Using VASP and the PBEsol method, we computed the band gap and mean nearest-neighbour distance for 14 crystals of space group R3, and the table gathers them in one place. Only the mean atomic mass does not come from the calculations, since it is determined by the formula.

```
crystal,mean atomic mass (u),band gap (eV),mean nearest-neighbour distance (Å)
Cu3Au2PdSn6,116.9,0.0,2.6220
GaIn6As7,91.6,0.0,2.5717
MnRu3Ge4,81.1,0.0,2.4417
LiHf2BiO6,66.9,3.1,2.0821
KLiTa2S6,60.0,0.6,2.4254
GaAuSn2O6,60.0,0.0,2.0506
TiRu2PbO6,55.3,0.0,2.0171
Co6PdPtSi8,55.0,0.0,2.3364
MnCdCu2Cl6,50.7,1.5,2.2918
Ni4P3S5,40.7,0.0,2.1800
Si14GeSn,36.5,0.0,2.3667
Al5GaN6,24.1,3.7,1.8949
TiAl3O6,22.5,0.0,1.8802
Li7TiO6,13.7,0.0,1.9089
```

The mean nearest-neighbour distance ranges from 1.8802 Å for TiAl3O6 up to 2.6220 Å for Cu3Au2PdSn6. As a rule of thumb, the mean nearest-neighbour distance follows the mean atomic mass here. A crystal whose mean atomic mass is higher mostly has a mean nearest-neighbour distance that is larger. The tendency does not hold everywhere. Compared with Si14GeSn, GaAuSn2O6 has a higher mean atomic mass (60.0 u against 36.5 u) but a smaller mean nearest-neighbour distance (2.0506 Å against 2.3667 Å). Likewise, when LiHf2BiO6 is compared with Co6PdPtSi8, the mean atomic mass is higher for LiHf2BiO6 (66.9 u, against 55.0 u for Co6PdPtSi8), but the mean nearest-neighbour distance of LiHf2BiO6 is smaller than that of Co6PdPtSi8, with 2.0821 Å against 2.3364 Å. Whether every crystal listed here can actually be made is a question these calculations do not answer, and some of them have so far existed only in theory.